The data set covers 11 crystals of space group P6_3/mmc. For each of them the table gives the Debye temperature and mean nearest-neighbour distance, calculated with PET-OMat-S in UPET 0.3.1.

```
crystal   elastic Debye temperature (K)  mean nearest-neighbour distance (Å)
ScGa3C3                             635                               2.1025
ScReC2                              618                               2.1878
Nb2AlN                              476                               2.3684
Nb2MnCo3                            472                               2.5086
TiAs                                437                               2.5671
Fe3GeC2                             354                               2.0256
MgVAs2                              347                               2.5911
FeMoSn                              268                               2.6311
Mg2PtSn                             262                               2.7240
YCdGe                               243                               2.8819
LaGaAu                              187                               2.8945
```

I find the largest mean nearest-neighbour distance for LaGaAu (2.8945 Å) and the smallest mean nearest-neighbour distance for Fe3GeC2 (2.0256 Å). As a rule, the mean nearest-neighbour distance is smaller where the Debye temperature is higher, though not in every case. This does not hold for Nb2AlN and Fe3GeC2: Nb2AlN has the higher Debye temperature of the two, 476 K against 354 K, and still the larger mean nearest-neighbour distance, 2.3684 Å against 2.0256 Å.